Calculated outward shift of the neighbours and maximum shift of a host atom of point defects in crystals that contain sulfur

The table below lists outward shift of the neighbours and maximum shift of a host atom for 15 point defects in crystals that contain sulfur, all calculated with PET-OMat-S in UPET 0.3.1.

```
crystal      crystal structure                                                   defect  mean outward shift of neighbours (Å)  max. shift of a host atom (Å)
MgCd2S3                   P3m1               S vacancy (next to 4 Cd), cell of 23 atoms                                −0.279                           0.69
Mg2SeS                   P-4m2                             Se vacancy, cell of 31 atoms                                −0.276                           0.28
In2CuAgS4                  I-4               In vacancy (site 1 of 2), cell of 31 atoms                                −0.080                           0.20
ZnCd2TeSeS                Pmm2      Zn vacancy (next to 2 S and 2 Te), cell of 23 atoms                                −0.028                           0.21
ZnS                        R3m               Zn vacancy (site 1 of 4), cell of 31 atoms                                 0.002                           0.11
Pt4SeS7                      –  Se-on-S antisite (site 3 of 3), sheet, cell of 36 atoms                                 0.008                           0.04
Cd2HgS3                   P3m1        Hg-on-Cd antisite (site 2 of 2), cell of 24 atoms                                 0.021                           0.02
Zn3Cd2Se2S3                R3m                S vacancy (site 2 of 3), cell of 29 atoms                                 0.027                           0.78
Co3Sn2S2                  R-3m        Co-on-Sn antisite (6-fold site), cell of 28 atoms                                 0.038                           0.07
Ge4SnTe4S                   Cm              Ge vacancy (next to 3 Te), cell of 29 atoms                                 0.071                           0.58
LiAuS                     Fddd                             Li vacancy, cell of 23 atoms                                 0.093                           0.20
Nb2PdSe3S3                   –        Se vacancy (site 1 of 3), sheet, cell of 26 atoms                                 0.115                           0.24
Ni3S4                    Fd-3m                              S vacancy, cell of 27 atoms                                 0.177                           0.44
Sc4Se3S3                     –         S vacancy (3-fold site), sheet, cell of 19 atoms                                 0.186                           0.21
HfS2                         –                       S vacancy, sheet, cell of 35 atoms                                 0.330                           0.91
```

Of the crystals listed, the S vacancy in HfS2 has the largest maximum shift of a host atom, 0.91 Å, and the Hg-on-Cd antisite in Cd2HgS3 the smallest, 0.02 Å. Across these crystals, outward shifts of the neighbours and maximum shifts of a host atom vary without evident connection. The S vacancy in MgCd2S3 and the Se vacancy in Mg2SeS have nearly the same outward shift of the neighbours, −0.279 Å and −0.276 Å, but clearly different maximum shifts of a host atom, 0.69 Å and 0.28 Å.